## Computed density of states near the Fermi level and Fermi velocity for a set of crystals of two elements

For 10 crystals of two elements, the density of states near the Fermi level and Fermi velocity were computed with LDA+SOC. The program used was Elk 10.4.9. The table summarises the results. The crystal structures used here had previously been relaxed with PBEsol. The mean atomic mass is included for comparison. It is fixed by the formula and is not a computed result.

| crystal | mean atomic mass (u) | DOS within 0.2 eV of the Fermi level (states/eV per atom) | mean Fermi velocity (×10⁵ m/s) |
|---|---|---|---|
| HfN (rock salt) | 96 | 0.3 | 10.834 |
| ZrN (rock salt) | 53 | 0.3 | 10.234 |
| YP2 (P6/mmm) | 50 | 0.4 | 9.345 |
| Na3Au (Fm-3m) | 66 | 0.3 | 7.780 |
| TiN (rock salt) | 31 | 0.4 | 7.277 |
| LuBi (rock salt) | 192 | 0.2 | 6.893 |
| Na3In (Fm-3m) | 46 | 0.6 | 6.210 |
| YB2 (P6/mmm) | 37 | 0.3 | 5.954 |
| LaBi (rock salt) | 174 | 0.2 | 4.225 |
| BaGe (Cmcm) | 105 | 0.3 | 3.304 |

The Fermi velocity does not follow the density of states near the Fermi level in any clear way here. The 3 crystals that contain nitrogen have a mean Fermi velocity of 9.448 ×10⁵ m/s, while the others have a mean of 6.244 ×10⁵ m/s.